A table of crystals of space group I4_1/amd with their band gap and maximum zone-centre phonon frequency without LO shift

Calculations with HSE06 in the unnamed plane-wave code give the band gap and maximum zone-centre phonon frequency without LO shift for the 10 crystals of space group I4_1/amd in the table below.

| crystal | band gap (eV) | max. phonon at Γ, no LO shift (cm⁻¹) |
|---|---|---|
| LaGe2 | 0.0 | 218 |
| SrAg2S2 | 3.1 | 339 |
| Sn | 0.0 | 127 |
| Ti2N | 0.0 | 656 |
| BaCu2O2 | 2.6 | 608 |
| HfSiO4 | 7.2 | 1030 |
| LuVO4 | 4.6 | 946 |
| LaGa2 | 0.0 | 239 |
| ZrSiO4 | 6.5 | 1019 |
| LaSi2 | 0.0 | 452 |

On the whole, the band gap is larger where the maximum zone-centre phonon frequency without LO shift is higher, although this is a tendency and not a strict rule. Ti2N and SrAg2S2 go against the tendency. Although the maximum zone-centre phonon frequency without LO shift of Ti2N is higher (656 cm⁻¹ versus 339 cm⁻¹), its band gap is smaller than that of SrAg2S2 (0.0 eV versus 3.1 eV).